Each row is one of 15 crystals of space group Pm-3m. The columns hold Debye temperature, volume per atom and Poisson's ratio. The values come from MACE-MPA-0 calculations run in MACE.

| crystal | elastic Debye temperature (K) | volume per atom (Å³) | Poisson's ratio |
|---|---|---|---|
| Cd3PbTe4 | 170.3 | 30.632 | 0.3034 |
| Nb15Sn | 218.3 | 18.361 | 0.4313 |
| MgPb3S4 | 226.8 | 25.459 | 0.2932 |
| Ba4S3O | 254.6 | 31.146 | 0.2536 |
| Sr3PN | 275.6 | 26.191 | 0.2522 |
| Ge4TeS3 | 314.6 | 22.063 | 0.2767 |
| Na4Cl3F | 319.9 | 21.378 | 0.2334 |
| Ca3PbO | 330.1 | 23.620 | 0.2002 |
| Ca4Se3O | 357.5 | 23.911 | 0.2268 |
| SrEu3O4 | 362.6 | 16.778 | 0.2236 |
| MgCd3O4 | 389.4 | 12.850 | 0.3215 |
| Hf3InN4 | 425.5 | 11.948 | 0.3256 |
| Sr3NiO4 | 458.2 | 15.873 | 0.2118 |
| VMn2Al | 563.5 | 12.323 | 0.2524 |
| ZrTi3N4 | 728.1 | 10.397 | 0.2715 |

The Debye temperature ranges from 170.3 K for Cd3PbTe4 to 728.1 K for ZrTi3N4. The volumes per atom mostly run against the Debye temperatures. A crystal with a higher Debye temperature usually has a smaller volume per atom. Compare Ca4Se3O with Nb15Sn. The Debye temperature of Ca4Se3O, 357.5 K, is higher than the 218.3 K of Nb15Sn. The volume per atom of Ca4Se3O, 23.911 Å³, is larger than the 18.361 Å³ of Nb15Sn. This goes against the tendency.